# A computational survey of elastic constant C44, elastic constant C13, longitudinal speed of sound and shear modulus in crystals of space group R3m that contain tellurium

Using PET-OMat-S+D3(BJ) within UPET 0.3.1, we calculated the elastic constant C44, elastic constant C13, longitudinal speed of sound and shear modulus of 12 crystals of space group R3m that contain tellurium. The results are collected in the table.

| crystal | C44 (GPa) | C13 (GPa) | longitudinal speed of sound (km/s) | shear modulus (GPa) |
|---|---|---|---|---|
| Y2Ni2SiTe | 69 | 73 | 5.179 | 55 |
| ZnBe3Te2S2 | 38 | 34 | 5.361 | 42 |
| Zn2TeSe | 19 | 32 | 3.895 | 23 |
| HgZnTe2 | 15 | 28 | 3.055 | 16 |
| MgZn2Cd2Te5 | 12 | 29 | 3.393 | 14 |
| Hg2TeSe | 11 | 30 | 2.801 | 13 |
| Cd3HgTe3S | 11 | 21 | 2.937 | 13 |
| MgZnCd3Te5 | 10 | 28 | 3.250 | 12 |
| HgCdTe2 | 10 | 27 | 2.859 | 12 |
| Cd2TeSe | 9 | 31 | 3.219 | 12 |
| MgHgTe2 | 10 | 26 | 2.999 | 11 |
| LiInTe2 | 8 | 14 | 2.777 | 9 |

The elastic constant C13 generally follows the longitudinal speed of sound, being higher in crystals whose longitudinal speed of sound is higher. A counterexample is given by MgHgTe2 and Hg2TeSe. With a longitudinal speed of sound of 2.999 km/s, MgHgTe2 exceeds Hg2TeSe (2.801 km/s) in this respect, but its elastic constant C13, 26 GPa, is lower than the 30 GPa found for Hg2TeSe. Of all entries, Y2Ni2SiTe shows the highest elastic constant C13, 73 GPa, whereas the elastic constant C13 of LiInTe2, 14 GPa, is the lowest. Along Zn2TeSe 32 GPa, Cd2TeSe 31 GPa, Hg2TeSe 30 GPa, the elastic constant C13 diminishes with each step down the group.